This table gives calculated distance to the site's neighbours and change in volume per atom for 11 point defects in crystals that contain manganese. The method is LDA, and the calculations were done in the unnamed code.

| crystal | crystal structure | defect | mean distance to neighbours (Å) | change in volume (%) |
|---|---|---|---|---|
| MnZnS2 | P4/mmm | Fe-doped, cell of 32 atoms | 2.40 | -0.55 |
| MnPt3 | Cu3Au type | Al-doped, cell of 32 atoms | 2.72 | 0.02 |
| MnFeNiPt | P4mm | Cr-doped, cell of 32 atoms | 2.54 | 0.13 |
| La2Mn3AuSi4 | P-4m2 | Zn-doped, cell of 30 atoms | 2.43 | 0.24 |
| MnMoO4 | P2/c | Nb-doped, cell of 24 atoms | 1.98 | 1.04 |
| CaMn2AsP | P3m1 | Sr-doped, cell of 30 atoms | 2.95 | 1.27 |
| Mn2CrGaN | Pmm2 | 25% Ti | 1.99 | 1.77 |
| HfMnO3 | R3c | In-doped, cell of 40 atoms | 2.33 | 1.80 |
| MnFe | CsCl type | 25% Zn | 2.39 | 1.81 |
| MnGaCo2 | Heusler | Pb-doped, cell of 32 atoms | 2.53 | 2.68 |
| MnFe5Se6 | P-3m1 | Sb-doped, cell of 36 atoms | 2.53 | 2.88 |

Between the change in volume per atom and the distance to the site's neighbours, this table shows no clear connection. Sb-doped MnFe5Se6 has the largest change in volume per atom in the table, 2.88 %. The smallest change in volume per atom belongs to Fe-doped MnZnS2, at -0.55 %.